The table below lists the calculated mean nearest-neighbour distance, electron affinity and surface energy of 9 films that contain antimony. All values were obtained with PBE in the unnamed code.

| crystal | crystal structure | film | mean nearest-neighbour distance (Å) | electron affinity (eV) | surface energy (J/m²) |
|---|---|---|---|---|---|
| Na6BiSb(11-20) | P-6m2 | 10.9 Å | 3.1183 | 3.12 | 0.318 |
| Ge2BiSbTe5(010) | Cm | 6.2 Å | 2.7929 | 3.74 | 0.077 |
| GaIn4Sb5(11-20) | R3m | 4.6 Å | 2.7743 | 3.79 | 0.287 |
| Ga6Sb2AsP3(100) | C2 | 12.3 Å | 2.4395 | 4.03 | 0.483 |
| Al3InSb2P2(010) | Cm | 8.4 Å | 2.4647 | 4.06 | 0.552 |
| Ga2BiSb(11-20) | R3m | 11.2 Å | 2.7078 | 4.14 | 0.370 |
| In6Sb3AsP2(10-10) | P31m | 6.7 Å | 2.6504 | 4.24 | 0.352 |
| Ga2InSbAs2(11-20) | P3m1 | 6.4 Å | 2.5406 | 4.46 | 0.466 |
| Li2TaSbO6(11-20) | R-3 | 7.8 Å | 1.9249 | 5.03 | 1.292 |

When the crystals are compared pairwise, the one with the larger mean nearest-neighbour distance mostly has the smaller electron affinity. Not every pair follows the rule. For In6Sb3AsP2(10-10) the mean nearest-neighbour distance is 2.6504 Å and for Ga6Sb2AsP3(100) it is 2.4395 Å, yet the electron affinity of In6Sb3AsP2(10-10) (4.24 eV) is larger than that of Ga6Sb2AsP3(100) (4.03 eV). The largest electron affinity in the table belongs to Li2TaSbO6(11-20), at 5.03 eV, and the smallest to Na6BiSb(11-20), at 3.12 eV.